This table holds calculated values of the mean nearest-neighbour distance and density for 19 crystals of three elements. The calculations were done in MACE 0.3.16 at the MACE-MPA-0+D3(BJ) level. The mean atomic mass is not a calculated result. It follows directly from the chemical formula.

| crystal | structure | mean nearest-neighbour distance (Å) | density (g/cm³) | mean atomic mass (u) |
|---|---|---|---|---|
| ScBN2 | Pmn2_1 | 1.6514 | 4.0 | 20.9 |
| SiGeO4 | P6_3 | 1.6445 | 2.7 | 27.5 |
| SiGeO4 | P2 | 1.6655 | 3.4 | 27.5 |
| Ge2CO6 | C222 | 1.5523 | 3.5 | 28.1 |
| Si3Ge3N8 | C2 | 1.7659 | 4.7 | 29.6 |
| ZrTiO4 | I-4m2 | 2.0037 | 4.3 | 33.8 |
| CuScO2 | R-3m | 1.9030 | 4.6 | 35.1 |
| CdSiO3 | R32 | 1.8974 | 6.1 | 37.7 |
| YCrO3 | Pnma | 2.0568 | 5.6 | 37.8 |
| HfTiO4 | Pc | 1.9178 | 7.4 | 48.4 |
| GeSnS4 | P-42_1m | 2.3792 | 4.2 | 53.3 |
| MgTa2O6 | Amm2 | 1.8831 | 5.2 | 53.6 |
| SrHfO3 | I4/mcm | 2.1849 | 7.6 | 62.8 |
| LaTaO4 | Cmc2_1 | 2.0315 | 7.7 | 64.0 |
| Sb2S2O | P4/nmm | 2.4260 | 5.4 | 64.7 |
| Hf3SnO8 | Pmm2 | 2.0536 | 9.7 | 65.2 |
| In8Se5S3 | Cm | 2.5839 | 5.0 | 88.1 |
| HfSnSe4 | P3m1 | 2.6917 | 6.7 | 102.2 |
| InAuSe2 | P-4m2 | 2.6066 | 7.1 | 117.4 |

Crystals with a larger mean nearest-neighbour distance mostly have a higher mean atomic mass as well, although this is a tendency rather than a strict rule. Not every pair follows this. Although ZrTiO4 has a larger mean nearest-neighbour distance than MgTa2O6 (2.0037 Å against 1.8831 Å), its mean atomic mass is lower (33.8 u against 53.6 u).